Results for point defects in crystals that contain aluminium: maximum atomic spin moment and gap between filled and empty levels

VASP 6.6.1 was used to calculate maximum atomic spin moment and gap between filled and empty levels at the r2SCAN level for 9 point defects in crystals that contain aluminium, and the table reports the values obtained. Structural relaxation was performed separately, with LDA.

```
crystal    crystal structure                                                                 defect  max. spin moment of an atom (μB)  gap between filled and empty levels (eV)
Sc2AlInN4               P2/m    Mn-doped, −0.5% biaxial strain in the (001) plane, cell of 32 atoms                             2.039                                     0.209
CsAlO2                 Fd-3m                                              N-doped, cell of 32 atoms                             0.546                                     0.000
GaAl3N4                 P3m1                             Al vacancy (site 1 of 3), cell of 31 atoms                             0.505                                     0.451
Al7GaN8                   Cm                             Al vacancy (site 6 of 7), cell of 31 atoms                             0.505                                     0.475
GaAlN2                  P3m1                                           Ga vacancy, cell of 35 atoms                             0.461                                     0.366
Mg2NbAlO6                 R3                                           Al vacancy, cell of 39 atoms                             0.391                                     0.331
Al2CdTe4                 I-4                                             Sb-doped, cell of 35 atoms                             0.224                                     0.515
AlBN2                  P-4m2  Al vacancy, −1.2% biaxial strain in the (001) plane, cell of 63 atoms                             0.190                                     0.000
Sc3AlInN5                R3m                                             Hg-doped, cell of 40 atoms                             0.121                                     0.000
```

Of all entries, Mn-doped Sc2AlInN4 has the largest maximum atomic spin moment, 2.039 μB, and Hg-doped Sc3AlInN5 the smallest, 0.121 μB. In this set of crystals, maximum atomic spin moment shows no clear dependence on gap between filled and empty levels.